Gap between filled and empty levels and substitution energy of point defects in crystals that contain chromium

Below are 6 point defects in crystals that contain chromium with their gap between filled and empty levels and substitution energy. Each value was calculated in GPAW 26.7.0 with PBEsol.

| crystal | crystal structure | defect | gap between filled and empty levels (eV) | substitution energy (eV) |
|---|---|---|---|---|
| CrGeTe3 | – | Sb-doped, sheet, cell of 30 atoms | 0.1 | 0.32 |
| CrCuSnS4 | Imma | Hf-doped, cell of 28 atoms | 0.3 | -3.14 |
| LiCrPBr | P3m1 | Te-doped, cell of 36 atoms | 0.0 | 1.39 |
| CaCrF4 | I4/mcm | Cl-doped, cell of 24 atoms | 1.2 | 2.66 |
| CrF3 | R-3c | Ni-doped, cell of 32 atoms | 0.0 | 3.63 |
| CrCuS2 | R3m | Ni-doped, cell of 28 atoms | 0.0 | 0.05 |

Knowing the substitution energy of a crystal here does not help predict its gap between filled and empty levels. All defects carry no charge. Atoms are exchanged with the pure elements when computing the energies.